# Computed basal-plane Drude plasma energy, maximum zone-centre phonon frequency without LO shift, transverse speed of sound and bulk modulus for crystals of three elements

The table below lists the basal-plane Drude plasma energy, maximum zone-centre phonon frequency without LO shift, transverse speed of sound and bulk modulus of 11 crystals of three elements, all calculated with PBEsol in the unnamed code.

| crystal | basal-plane Drude plasma energy (eV) | max. phonon at Γ, no LO shift (cm⁻¹) | transverse speed of sound (km/s) | bulk modulus (GPa) |
|---|---|---|---|---|
| AlCuAg2 (P3m1) | 7.252 | 302.8 | 2.12 | 120.81 |
| Cu2PtRh (I4/mmm) | 5.815 | 256.9 | 2.19 | 223.46 |
| TaWN (P3m1) | 6.897 | 529.7 | 2.52 | 315.84 |
| WGeC2 (P-4m2) | 6.202 | 667.4 | 2.85 | 186.48 |
| RuMoGe (P-6m2) | 4.993 | 294.2 | 3.12 | 255.49 |
| Al2CuRh3 (P4/mmm) | 5.266 | 370.9 | 3.33 | 213.41 |
| WSiC2 (R3m) | 3.892 | 780.6 | 3.67 | 233.62 |
| TiMoN (P3m1) | 4.785 | 600.8 | 4.28 | 246.85 |
| TiVB2 (P4/mmm) | 5.933 | 691.0 | 5.03 | 214.12 |
| NbMoSi4 (P4/mmm) | 4.156 | 400.9 | 5.16 | 200.39 |
| ZrV2C3 (I4/mmm) | 4.726 | 719.0 | 5.43 | 269.94 |

For basal-plane Drude plasma energy, the extremes are AlCuAg2 (7.252 eV), with the highest value, and WSiC2 (3.892 eV), with the lowest value. On the whole, basal-plane Drude plasma energy and transverse speed of sound pull in opposite directions here: where the basal-plane Drude plasma energy is higher, the transverse speed of sound is usually lower.

Exceptions exist. Take TiVB2: its basal-plane Drude plasma energy, 5.933 eV, is higher than that of RuMoGe, 4.993 eV. Yet its transverse speed of sound, 5.03 km/s, is higher than that of RuMoGe, 3.12 km/s. The 3 crystals that contain molybdenum have a mean basal-plane Drude plasma energy of 4.645 eV. The rest average 5.748 eV.